### Volume per atom, longitudinal speed of sound and density of crystals of two elements

Calculated volume per atom, longitudinal speed of sound and density for 12 crystals of two elements. Method: rVV10. Code: unnamed code.

```
crystal	structure	volume per atom (Å³)	longitudinal speed of sound (km/s)	density (g/cm³)
ZrSe2	I4_1/amd	27.04	4.07	5.10
CdTe	rock salt	29.24	3.27	6.82
Sc2Se3	Pnma	21.77	4.88	4.99
V2O5	P-1	13.18	5.63	3.27
ZrTe2	Pa-3	31.26	3.88	6.13
YCu	CsCl type	21.16	4.46	5.98
ZrSe2	Pca2_1	24.03	4.45	5.74
PdSe2	Pbca	21.19	3.87	6.90
Nb2O5	C2/m	14.41	7.09	4.38
PdSe2	Pa-3	21.19	3.90	6.90
MgAu	CsCl type	18.31	3.46	10.03
GeTe	R3m	29.36	3.30	5.66
```

Density and longitudinal speed of sound tend to move in opposite directions here. There are exceptions. PdSe2 (Pa-3) and GeTe go against this. Density: 6.90 g/cm³ for PdSe2 (Pa-3), 5.66 g/cm³ for GeTe. Longitudinal speed of sound: 3.90 km/s for PdSe2 (Pa-3), 3.30 km/s for GeTe. So PdSe2 (Pa-3) has the higher density but the higher longitudinal speed of sound. Split the table. The 3 crystals that contain tellurium have a mean longitudinal speed of sound of 3.48 km/s. The remaining ones have 4.65 km/s.